For this exercise, 6 crystals of space group P2/m were calculated with LDA in SIESTA 5.4.2, and the table gives their density, maximum atomic spin moment, Fermi velocity and degree of spin polarisation near the Fermi level.

| crystal | density (g/cm³) | max. spin moment of an atom (μB) | mean Fermi velocity (×10⁵ m/s) | degree of spin polarisation (%) |
|---|---|---|---|---|
| Fe2CoNi | 9.38 | 1.899 | 2.256 | 10 |
| FeCo2Ni | 9.47 | 2.361 | 2.630 | 28 |
| CoNi2Pt | 13.53 | 1.528 | 2.650 | 65 |
| FeCo2Pt | 13.12 | 2.556 | 2.892 | 45 |
| FeNiPd2 | 10.80 | 2.924 | 2.997 | 70 |
| FeNiPt2 | 16.18 | 2.886 | 3.387 | 59 |

On the whole, a higher Fermi velocity goes with a higher density in this table. Not every pair follows this. Although FeNiPd2 has a higher Fermi velocity than CoNi2Pt (2.997 ×10⁵ m/s against 2.650 ×10⁵ m/s), its density is lower (10.80 g/cm³ against 13.53 g/cm³). Splitting the table helps: the 3 crystals that contain platinum average 14.28 g/cm³ in density, while the others average 9.88 g/cm³.

As a rule, LDA underestimates volumes slightly and therefore overestimates densities slightly.